## Crystals that contain barium compared by band gaps

VASP calculations at the LAK level gave the band gaps of 7 crystals that contain barium shown in the table. The calculations used crystal structures relaxed with HSE06. The mean atomic mass given in the table is obtained from the formula, not from the calculations. It should be kept in mind that these calculations do not establish whether each crystal can be made, and some are known only on paper.

| crystal | mean atomic mass (u) | band gap (eV) |
|---|---|---|
| Ba3Zr2PbO9 (P-3m1) | 63 | 3.7 |
| Ba3Zr2HfO9 (P-3m1) | 61 | 4.0 |
| Ba2LaRuO6 (R-3) | 61 | 1.3 |
| BaGa2O4 (P6_322) | 49 | 3.7 |
| BaSnF6 (R-3m) | 46 | 6.2 |
| Ba2Al3GaO8 (P3) | 40 | 4.2 |
| BaSiF6 (R-3m) | 35 | 8.5 |

A larger band gap usually goes together with a lower mean atomic mass in this table. One exception is Ba3Zr2PbO9. Its band gap is larger than that of Ba2LaRuO6 (3.7 eV against 1.3 eV), but its mean atomic mass, 63 u, is higher than that of Ba2LaRuO6, 61 u. The band gap is largest for BaSiF6 (8.5 eV) and smallest for Ba2LaRuO6 (1.3 eV).